Using VASP, the gap between filled and empty levels and outward shift of the neighbours were calculated at the r2SCAN+rVV10 level for 6 point defects in crystals that contain sulfur, and the values are summarised in the following table.

| crystal | crystal structure | defect | gap between filled and empty levels (eV) | mean outward shift of neighbours (Å) |
|---|---|---|---|---|
| W2Te2SeS | P3m1 | W vacancy (next to 3 S and 3 Te), cell of 23 atoms | 0.0 | 0.0 |
| MgSnTeS | R3m | S-on-Te antisite, cell of 28 atoms | 0.4 | -0.1 |
| WMo3Te5S3 | Cm | Mo vacancy (site 1 of 3), cell of 23 atoms | 0.1 | 0.0 |
| ZrPtTeS3 | P3m1 | Zr vacancy, cell of 23 atoms | 0.0 | 0.1 |
| WS2 | P6_3/mmc | W vacancy, cell of 23 atoms | 0.0 | 0.0 |
| SnSeS | P3m1 | S-on-Sn antisite (next to 6 Se), cell of 24 atoms | 0.7 | -0.1 |

Of the crystals in the table, 3 contain tungsten. Their mean gap between filled and empty levels is 0.0 eV, whereas the remaining crystals average 0.4 eV. The gap between filled and empty levels broadly decreases as the outward shift of the neighbours increases across the table.